This entry gives mean nearest-neighbour distance, formation energy, density and minimum direct gap for 11 crystals that contain germanium. The values come from PBEsol+D3(BJ) calculations in GPAW 26.7.0.

```
crystal,structure,mean nearest-neighbour distance (Å),formation energy (eV/atom),density (g/cm³),minimum direct gap (eV)
GePbC2,P-4m2,2.063,0.9709,8.72,0.59
GeSnC2,P-4m2,2.037,0.5729,6.57,1.53
Li2CdGeO4,C2/m,1.979,-1.7678,5.51,2.22
GeC,zinc blende,1.973,0.3430,5.94,3.52
GeC,P3m1,1.971,0.3426,5.95,3.23
GeC,wurtzite,1.970,0.3450,5.95,2.97
Li2ZnGeO4,C2/m,1.965,-1.9138,5.13,2.91
Li2MgGeO4,C2/m,1.960,-2.2846,4.21,3.59
GeSiC2,P-4m2,1.908,0.0340,4.71,1.76
GeC,P6_3/mmc,1.862,0.9496,4.15,1.03
GeO2,Fd-3m,1.733,-1.4456,2.71,2.48
```

A larger mean nearest-neighbour distance mostly goes with a higher density in this table. Li2CdGeO4 goes against this: its mean nearest-neighbour distance is larger than that of GeC (wurtzite) (1.979 Å against 1.970 Å), yet its density is lower (5.51 g/cm³ against 5.95 g/cm³). The mean nearest-neighbour distance of GePbC2 is 2.063 Å, the largest here. The mean nearest-neighbour distance of GeO2 is 1.733 Å, the smallest here.